For 13 crystals that contain nitrogen, formation energies were computed with RPA@r2SCAN, using VASP 6.6.1, and are collected below. Structures were relaxed beforehand with r2SCAN. Mean atomic mass comes from the chemical formula, not from the calculations.

```
crystal    structure  formation energy (eV/atom)  mean atomic mass (u)
Ti3NO2         P-3m1                      -2.288                    32
TiN         P6_3/mmc                      -1.584                    31
CaHfN2      I4_1/amd                      -1.576                    62
Ti3C2N         P-3m1                      -1.229                    30
HfZnN2          R-3m                      -1.036                    68
SiN             Pnnm                      -0.912                    21
TaNbCN           R3m                      -0.904                    75
GaAlN2          R-3m                      -0.784                    31
HfZnGa2N4      I-42m                      -0.755                    55
HfCuN2          P3m1                      -0.610                    68
ZnSiN2          R-3m                      -0.475                    30
ZnCN2           R-3m                      -0.011                    26
ZnGeN2          R-3m                       0.097                    42
```

Knowing the mean atomic mass of a crystal here says little about its formation energy. ZnGeN2 has the highest formation energy of the set, 0.097 eV/atom, while the lowest formation energy is that of Ti3NO2, -2.288 eV/atom.